# Net spin moment per atom and ionisation energy of sheets that contain chlorine

We calculate the net spin moment per atom and ionisation energy of 9 sheets that contain chlorine with rVV10, using the unnamed code, and collect the results below.

```
crystal,form,net moment per atom (μB),ionisation energy (eV)
TiGaCl6,2 layers,0.12,5.68
MnNiBr2Cl2,single layer,1.17,5.94
MnCl3,2 layers,1.00,6.62
CrClO,single layer,1.00,5.90
FeCl3,single layer,1.25,7.26
CrCl3,single layer,0.75,6.85
CdNiCl4,2 layers,0.33,7.17
MnZnCl4,2 layers,0.83,6.41
CoCl2,5 layers,1.00,6.59
```

In this set the net spin moment per atom does not follow the ionisation energy in any clear way. The net spin moment per atom ranges from 0.12 μB for TiGaCl6 up to 1.25 μB for FeCl3.